This table covers 6 crystals that contain oxygen. The columns give density, band gap, minimum optical phonon frequency and maximum zone-centre phonon frequency without LO shift, calculated with AM05 in SIESTA.

```
crystal    structure  density (g/cm³)  band gap (eV)  min. optical phonon at Γ (cm⁻¹)  max. phonon at Γ, no LO shift (cm⁻¹)
Ca3PbO         Pm-3m             5.09           0.00                           102.82                                   285
KCaZrBiO6      F-43m             5.50           1.05                          -200.70                                   800
In2O           Pn-3m             6.19           0.00                           -89.98                                   319
TaAlPb2O6      Fm-3m             9.85           2.66                            71.63                                   819
GaCuO2      P6_3/mmc             6.20           0.91                            42.75                                   741
ZnO2            Pa-3             5.57           2.29                           140.81                                   870
```

Crystals with a larger band gap mostly have a higher maximum zone-centre phonon frequency without LO shift as well. TaAlPb2O6 does not follow this. Its band gap is larger than that of ZnO2, 2.66 eV against 2.29 eV. Yet its maximum zone-centre phonon frequency without LO shift is lower: 819 cm⁻¹ against 870 cm⁻¹. In the table below, negative frequencies stand for imaginary ones. Any imaginary frequency shows that the structure is unstable in this form.